The transverse speed of sound, density and Poisson's ratio of crystals of space group R-3m

For 15 crystals of space group R-3m, we calculated the transverse speed of sound, density and Poisson's ratio with MACE-MPA-0, using MACE 0.3.16. The results are collected in the table below.

| crystal | transverse speed of sound (km/s) | density (g/cm³) | Poisson's ratio |
|---|---|---|---|
| Zn2Ga3InO8 | 3.376 | 6.06 | 0.31 |
| Mn2CdFe4Sn | 2.165 | 8.44 | 0.35 |
| Hf2BO | 2.637 | 12.09 | 0.28 |
| YSc2InN4 | 4.326 | 5.70 | 0.25 |
| ZrTiO4 | 3.955 | 5.39 | 0.34 |
| CoNi4Si10 | 3.420 | 4.77 | 0.35 |
| Ni3Ag2 | 2.192 | 9.41 | 0.35 |
| Hf2Al3Ir | 2.810 | 10.29 | 0.27 |
| Y4GaN5 | 3.317 | 5.99 | 0.31 |
| MnFe2Co | 2.380 | 8.39 | 0.34 |
| Sc4VN5 | 5.711 | 4.62 | 0.21 |
| VCoN2 | 2.399 | 6.94 | 0.40 |
| YSc2AlN4 | 5.055 | 4.70 | 0.24 |
| Hf5SnN8 | 2.679 | 10.07 | 0.32 |
| Hf4NbN5 | 3.123 | 12.62 | 0.31 |

Looking at the density, the largest value belongs to Hf4NbN5 (12.62 g/cm³) and the smallest to Sc4VN5 (4.62 g/cm³). Broadly, where the density is higher, the transverse speed of sound is lower. The trend does not hold for Hf4NbN5 and Mn2CdFe4Sn. Although the density of Hf4NbN5 is higher (12.62 g/cm³ versus 8.44 g/cm³), its transverse speed of sound (3.123 km/s) is higher than that of Mn2CdFe4Sn (2.165 km/s).